The table holds calculated band gaps of 10 crystals of space group Pmm2 that contain selenium. Method: PBEsol+D3(BJ). Program: GPAW 26.7.0. The structures used here come from a relaxation with r2SCAN. That step came first. The column for mean atomic mass is not a result of the calculations. It is taken from the formula.

| crystal | band gap (eV) | mean atomic mass (u) |
|---|---|---|
| CdHgTeSe | 0.0 | 129.89 |
| ZnHg3Se2S2 | 0.0 | 111.15 |
| ZnCdHg2Se2S2 | 0.0 | 100.13 |
| Cd4TeSe2S | 0.3 | 95.91 |
| Zn2Cd2TeSe2S | 0.5 | 84.15 |
| Zn3CdTeSe2S | 0.8 | 78.27 |
| ZnCd3Se2S2 | 0.7 | 78.08 |
| Cu3AsSe4 | 0.0 | 72.68 |
| Zn4TeSe2S | 0.9 | 72.39 |
| Be3HgSe2S2 | 1.4 | 56.21 |

Crystals with a larger band gap mostly have a lower mean atomic mass. Zn2Cd2TeSe2S does not follow this. Its band gap is larger than that of Cu3AsSe4, 0.5 eV against 0.0 eV. Yet its mean atomic mass is higher: 84.15 u against 72.68 u.

Calculated band gaps from PBEsol+D3(BJ) usually fall short of measured band gaps.